We look at 6 crystals of space group I-42m. Their minimum optical phonon frequency, density and lattice parameter a were calculated with SevenNet-l3i5. The code was SevenNet 0.13.0. Note on the mass column: it is taken from the formula, not from the calculations.

| crystal | mean atomic mass (u) | min. optical phonon at Γ (cm⁻¹) | density (g/cm³) | a (Å) |
|---|---|---|---|---|
| BaHfAl2O6 | 46.58 | -208 | 7.06 | 5.3627 |
| BaZrAl2O6 | 37.85 | -200 | 5.69 | 5.3680 |
| BaTiAl2O6 | 33.52 | -238 | 5.07 | 5.4917 |
| SrCaSn2O6 | 46.11 | -143 | 5.73 | 5.6814 |
| Na3NbO8 | 24.16 | -51 | 2.95 | 6.2660 |
| Cs3NbO8 | 51.64 | 33 | 4.21 | 7.5518 |

- There is a tendency here. A higher minimum optical phonon frequency mostly means a larger lattice parameter a.
- Compare BaHfAl2O6 with BaTiAl2O6. BaHfAl2O6 has the higher minimum optical phonon frequency: -208 cm⁻¹ against -238 cm⁻¹. Its lattice parameter a is smaller, though: 5.3627 Å against 5.4917 Å.
- Consider BaTiAl2O6 -238 cm⁻¹, BaZrAl2O6 -200 cm⁻¹, BaHfAl2O6 -208 cm⁻¹. Here the minimum optical phonon frequency changes direction along the group.

Read the negative entries in this table as imaginary frequencies. An imaginary frequency means that the structure is not stable in this form.